Below are 14 crystals of space group I4/mmm with their product of resistivity and mean free path and elastic constant C13. Each value was calculated in the unnamed code with PBEsol.

```
crystal,resistivity × mean free path (×10⁻¹⁶ Ω m²),C13 (GPa)
NiAgRu2,5.8,196
Cu2Ir,6.9,195
TaPt2,13.9,190
NiAgRh2,5.9,173
Ta3Nb2,4.3,153
ZrRu2Si2,13.1,150
InCuPd2,10.9,148
AlAu2,11.2,142
Ti2MoCN2,7.4,127
HfTi2CN2,8.4,121
ZrTi2N3,7.9,117
CuAg3,8.1,114
Ta2NbC3,8.8,112
ZrNb2CN2,7.3,111
```

The highest elastic constant C13 belongs to NiAgRu2 (196 GPa). The lowest elastic constant C13 belongs to ZrNb2CN2 (111 GPa). The product of resistivity and mean free path does not follow the elastic constant C13 in any clear way in these data.

4 crystals in the table contain carbon. Their mean elastic constant C13 is 118 GPa, against 158 GPa for the rest. Ta3Nb2 and ZrRu2Si2 have nearly the same elastic constant C13 (153 GPa and 150 GPa). Their product of resistivity and mean free path differs clearly: 4.3 ×10⁻¹⁶ Ω m² against 13.1 ×10⁻¹⁶ Ω m².